# Calculated density of states near the Fermi level and Fermi velocity of crystals of three elements

Each row of the table is one of 9 crystals of three elements. The columns give the density of states near the Fermi level and Fermi velocity. These are results of rSCAN calculations in VASP 6.6.1. The crystal structures were relaxed beforehand with LDA.

```
crystal,structure,DOS within 0.2 eV of the Fermi level (states/eV per atom),mean Fermi velocity (×10⁵ m/s)
SnPbSb2,P-6m2,0.2,7.25
TaNbC2,R-3m,0.3,8.07
MnGa2Co,Heusler,0.4,5.72
TaNbC2,P-6m2,0.4,6.36
MnCrGa2,Heusler,0.4,4.19
InNiPt2,C2/m,0.7,4.30
TaAl2Ni,I-4m2,0.7,3.39
CoNi2Cu,Cmmm,0.8,3.43
Ni2CuRh,Cmmm,1.1,3.04
```

No crystal in the table has a density of states near the Fermi level above that of Ni2CuRh, which is 1.1 states/eV per atom. No crystal has one below that of SnPbSb2, which is 0.2 states/eV per atom. Crystals with a higher density of states near the Fermi level mostly have a lower Fermi velocity. The tendency does not hold for TaNbC2 (R-3m) and SnPbSb2. The density of states near the Fermi level of TaNbC2 (R-3m) is 0.3 states/eV per atom, that of SnPbSb2 is 0.2 states/eV per atom. The Fermi velocity of TaNbC2 (R-3m) is 8.07 ×10⁵ m/s, that of SnPbSb2 is 7.25 ×10⁵ m/s, so it is higher for TaNbC2 (R-3m).